## Band gap and maximum atomic spin moment for a set of crystals of space group I4_1md

The band gap and maximum atomic spin moment given here for 10 crystals of space group I4_1md were calculated, with r2SCAN as the method and VASP 6.6.1 as the code. Before these calculations, the structures had been relaxed with PBEsol.

| crystal | band gap (eV) | max. spin moment of an atom (μB) |
|---|---|---|
| V2SeO2 | 0.000 | 1.536 |
| HfVO4 | 0.000 | 1.032 |
| CeAlSn | 0.000 | 0.957 |
| MoSnO4 | 0.000 | 1.753 |
| CeAlSi | 0.000 | 0.908 |
| NbVO4 | 0.147 | 1.724 |
| LiVBr4 | 0.506 | 1.925 |
| LiVCl4 | 0.528 | 1.870 |
| LiVF4 | 0.564 | 1.855 |
| MnCr2O4 | 2.109 | 4.373 |

Down one group (LiVF4 0.564 eV, LiVCl4 0.528 eV, LiVBr4 0.506 eV), the band gap decreases without exception. In most cases, the crystal with the larger maximum atomic spin moment also has the larger band gap. Compare LiVBr4 and LiVF4: LiVBr4 has a larger maximum atomic spin moment, 1.925 μB against 1.855 μB, and still its band gap of 0.506 eV is smaller than the 0.564 eV of LiVF4.